### The band gaps of crystals that contain caesium from calculation

We start with 13 crystals that contain caesium. Their band gaps were calculated with PBE in SIESTA, and the table shows the results. The structures themselves come from an earlier relaxation with PBEsol, not from the method used for the properties. The mean atomic mass in the table is not a calculated result. It follows directly from the chemical formula.

| crystal | structure | band gap (eV) | mean atomic mass (u) |
|---|---|---|---|
| CsCrF4 | P-62m | 0.82 | 43 |
| Cs2InAgBr3Cl3 | Fmm2 | 0.49 | 83 |
| CsNaOs4O12 | I-4m2 | 0.00 | 62 |
| Cs2PbSe3 | Cmcm | 0.00 | 118 |
| CsZr2As2 | I4/mmm | 0.00 | 93 |
| Cs2NbCuSe4 | Fddd | 1.72 | 92 |
| CsWSbO6 | Imma | 2.69 | 59 |
| Cs3Rb3IBr2Cl3 | Cmm2 | 4.41 | 87 |
| CsCrCl3 | C2/m | 0.19 | 58 |
| Cs4ZrHfI8Br4 | C2/m | 1.72 | 119 |
| Cs4ZrHfBr12 | R-3m | 2.78 | 98 |
| Cs3VCr2F12 | Amm2 | 0.00 | 43 |
| CsKAgSbCl6 | P4_2/mmc | 0.00 | 61 |

CsWSbO6 and CsCrCl3 have nearly the same mean atomic mass, 59 u and 58 u, but clearly different values of band gap: 2.69 eV and 0.19 eV. There is no obvious tendency connecting mean atomic mass and band gap in this table, so one cannot be used to guess the other. Taking the mean band gap of the 4 crystals that contain bromine gives 2.35 eV, and the same mean for all the others gives 0.60 eV.